The following values of c-axis thermal expansion coefficient at 300 K, elastic constant C44 and lattice parameter a were obtained by calculation for 11 crystals of space group P4/nmm. All calculations used PBEsol as implemented in Quantum ESPRESSO 7.5.

| crystal | c-axis thermal expansion coefficient at 300 K (×10⁻⁶/K) | C44 (GPa) | a (Å) |
|---|---|---|---|
| TaSiAs | 6.7 | 99.2 | 3.4791 |
| ZrSiO | 7.2 | 103.2 | 3.2782 |
| HfSiS | 8.6 | 96.8 | 3.5114 |
| ZrSiS | 8.9 | 90.3 | 3.5140 |
| SrClF | 14.3 | 28.1 | 4.0849 |
| CuW | 15.3 | 52.4 | 3.1708 |
| TiSiSe | 15.7 | 97.9 | 3.4666 |
| NaZnP | 21.6 | 26.4 | 4.0049 |
| NaZnAs | 24.8 | 21.4 | 4.1214 |
| PbClF | 25.1 | 20.7 | 4.0635 |
| LiBeSb | 36.1 | 24.0 | 4.0194 |

A higher elastic constant C44 mostly goes together with a smaller c-axis thermal expansion coefficient at 300 K in this table. Compared with ZrSiS, TiSiSe has a higher elastic constant C44, 97.9 GPa against 90.3 GPa. Its c-axis thermal expansion coefficient at 300 K, however, is larger: 15.7 ×10⁻⁶/K against 8.9 ×10⁻⁶/K. The largest c-axis thermal expansion coefficient at 300 K in the table is that of LiBeSb, at 36.1 ×10⁻⁶/K, and the smallest is that of TaSiAs, at 6.7 ×10⁻⁶/K. Averaged over the 5 crystals that contain silicon, the c-axis thermal expansion coefficient at 300 K is 9.4 ×10⁻⁶/K, against 22.9 ×10⁻⁶/K for the remaining crystals.